**Density and volume per atom for crystals with the fluorite structure**

For 9 crystals with the fluorite structure, the table lists density and volume per atom as calculated at the PBE level in the unnamed code. Note on the table: the mean atomic mass is taken from the formula and is not a calculated quantity.

| crystal | density (g/cm³) | volume per atom (Å³) | mean atomic mass (u) |
|---|---|---|---|
| BaF2 | 4.78 | 20.3 | 58 |
| CaF2 | 3.10 | 13.9 | 26 |
| LiCl2 | 2.06 | 20.9 | 26 |
| AgBi2 | 9.79 | 29.7 | 175 |
| SrF2 | 4.15 | 16.8 | 42 |
| ZrH2 | 5.58 | 9.3 | 31 |
| MgF2 | 3.31 | 10.4 | 21 |
| EuTe2 | 6.24 | 36.1 | 136 |
| LiS2 | 2.41 | 16.3 | 24 |

Crystals with a larger volume per atom mostly have a higher mean atomic mass as well. LiS2 and ZrH2 go against this: LiS2 has the larger volume per atom of the two (16.3 Å³ against 9.3 Å³), yet its mean atomic mass is lower (24 u against 31 u). LiCl2 and SrF2 likewise go against the tendency. Although LiCl2 has the larger volume per atom of the two, at 20.9 Å³ versus 16.8 Å³ for SrF2, its mean atomic mass of 26 u is lower than that of SrF2, which is 42 u. The volume per atom ranges from 9.3 Å³ for ZrH2 to 36.1 Å³ for EuTe2. Down the group, the volume per atom grows steadily: MgF2 10.4 Å³, CaF2 13.9 Å³, SrF2 16.8 Å³, BaF2 20.3 Å³.